UPET calculations with PET-OMat-S gave the maximum shift of a host atom and outward shift of the neighbours of the 9 point defects in crystals that contain cobalt set out in the table.

<table>
<tr><th>crystal</th><th>crystal structure</th><th>defect</th><th>max. shift of a host atom (Å)</th><th>mean outward shift of neighbours (Å)</th></tr>
<tr><td>Ti3Co3SiGe2</td><td>P-6</td><td>Si-on-Ge antisite (next to 6 Co and 3 Ti), cell of 27 atoms</td><td>0.060</td><td>−0.05</td></tr>
<tr><td>Al4CoNiRu2</td><td>R-3m</td><td>Co-on-Ru antisite, cell of 32 atoms</td><td>0.035</td><td>−0.03</td></tr>
<tr><td>CoSi2</td><td>fluorite</td><td>Si vacancy, cell of 23 atoms</td><td>0.023</td><td>−0.02</td></tr>
<tr><td>CoSi</td><td>P2_13</td><td>Co-on-Si antisite, cell of 32 atoms</td><td>0.137</td><td>0.00</td></tr>
<tr><td>CoNiSi2</td><td>Pmm2</td><td>Ni-on-Co antisite, cell of 32 atoms</td><td>0.035</td><td>0.01</td></tr>
<tr><td>NbAlCo2</td><td>Heusler</td><td>Nb vacancy, cell of 31 atoms</td><td>0.052</td><td>0.02</td></tr>
<tr><td>MgCo4O8</td><td>R3m</td><td>Co vacancy (4-fold site), cell of 25 atoms</td><td>0.154</td><td>0.09</td></tr>
<tr><td>AlCo2O4</td><td>Imma</td><td>O vacancy (next to 2 Al and 2 Co), cell of 27 atoms</td><td>0.267</td><td>0.19</td></tr>
<tr><td>FeCoF4</td><td>Cmmm</td><td>Co vacancy, cell of 23 atoms</td><td>0.232</td><td>0.21</td></tr>
</table>

There is a general tendency in the table for a larger outward shift of the neighbours to go with a larger maximum shift of a host atom, although it does not hold for every pair. It does not hold for the Ni-on-Co antisite in CoNiSi2 against the Si-on-Ge antisite in Ti3Co3SiGe2: outward shift of the neighbours 0.01 Å against −0.05 Å, but maximum shift of a host atom 0.035 Å against 0.060 Å, so the maximum shift of a host atom of the Ni-on-Co antisite in CoNiSi2 is smaller.

Mean outward shift of the neighbours: −0.02 Å for the 4 crystals that contain silicon, 0.10 Å for all the others. The outward shift of the neighbours is largest for the Co vacancy in FeCoF4 (0.21 Å) and smallest for the Si-on-Ge antisite in Ti3Co3SiGe2 (−0.05 Å).